The table lists formation energy, density and mean nearest-neighbour distance for 21 crystals that contain hafnium, all computed with HSE06 in the unnamed plane-wave code.

```
crystal     structure  formation energy (eV/atom)  density (g/cm³)  mean nearest-neighbour distance (Å)
Hf6Ta          I4/mmm                      0.1633           13.342                                3.116
HfTaGe         I4/mmm                     −0.6743           13.090                                2.757
Hf3TaSiGe        Aem2                     −0.7201           12.438                                2.701
Hf2AlSi2         Immm                     −0.6856            8.765                                2.560
HfZnCu2Se4        I-4                     −0.7969            6.066                                2.470
Hf2GaC           R-3m                     −0.8372           11.202                                2.434
ZrHf2C3        I4/mmm                     −1.0412           10.609                                2.320
YHfN2            R-3m                     −1.8598            9.584                                2.304
Ca3ZrHf2N6       C2/m                     −1.6298            6.916                                2.297
Zr3HfCN3        Pm-3m                     −1.6620            8.729                                2.292
Hf4C3O           R-3m                     −1.4472           12.832                                2.262
ZrHf3N4          Pmmm                     −1.7913           12.183                                2.252
Hf3Nb3B4         Amm2                     −0.6130           10.526                                2.251
ZrHf3N4        P4/mmm                     −1.7839           12.181                                2.251
HfTaMoC3         Imm2                     −0.5550           12.236                                2.215
ZrHfNb2N4        P3m1                     −1.4843            9.606                                2.208
HfTi2TaN4        Pmm2                     −1.5698           10.405                                2.148
HfO2             Pnma                     −3.5054           11.775                                2.135
Hf3WO8           Immm                     −3.0293            9.530                                2.025
HfTi3O8          Immm                     −3.2747            5.735                                1.953
Hf2SiGeO8       I-4m2                     −2.9845            7.232                                1.754
```

Crystals with a larger mean nearest-neighbour distance mostly have a higher formation energy too. One exception is ZrHf2C3. Its mean nearest-neighbour distance is larger than that of HfTaMoC3 (2.320 Å vs 2.215 Å), but its formation energy is lower (−1.0412 eV/atom vs −0.5550 eV/atom).